**Minimum optical phonon frequency, maximum zone-centre phonon frequency without LO shift and Young's modulus for a set of crystals that contain indium**

For 8 crystals that contain indium, the minimum optical phonon frequency, maximum zone-centre phonon frequency without LO shift and Young's modulus were calculated with PET-OMat-S, using UPET, and the results are collected in the following table. It should be kept in mind that the mean atomic mass depends only on the formula and is not a computed result.

| crystal | min. optical phonon at Γ (cm⁻¹) | max. phonon at Γ, no LO shift (cm⁻¹) | mean atomic mass (u) | Young's modulus (GPa) |
|---|---|---|---|---|
| Ta2In3 (P4/m) | 51.7 | 171 | 141.3 | 94 |
| In2Ir (antifluorite) | 128.4 | 137 | 140.6 | 53 |
| Al2GaInSb4 (Pm) | 32.6 | 297 | 90.7 | 61 |
| BaAl2In2 (Imm2) | 37.7 | 260 | 84.2 | 43 |
| InNiCu (P3m1) | 73.4 | 204 | 79.0 | 46 |
| MnAlIn (Fmmm) | 39.5 | 351 | 65.6 | 128 |
| Al5In2N7 (I-4m2) | 84.0 | 766 | 33.0 | 236 |
| ScInB2O6 (R-3) | 171.0 | 1193 | 27.7 | 188 |

On the whole, a higher Young's modulus is accompanied by a higher maximum zone-centre phonon frequency without LO shift, though some exceptions occur. An exception to this is found in Ta2In3 and BaAl2In2. The Young's modulus of Ta2In3 is higher (94 GPa against 43 GPa), yet its maximum zone-centre phonon frequency without LO shift is lower, at 171 cm⁻¹ compared with 260 cm⁻¹.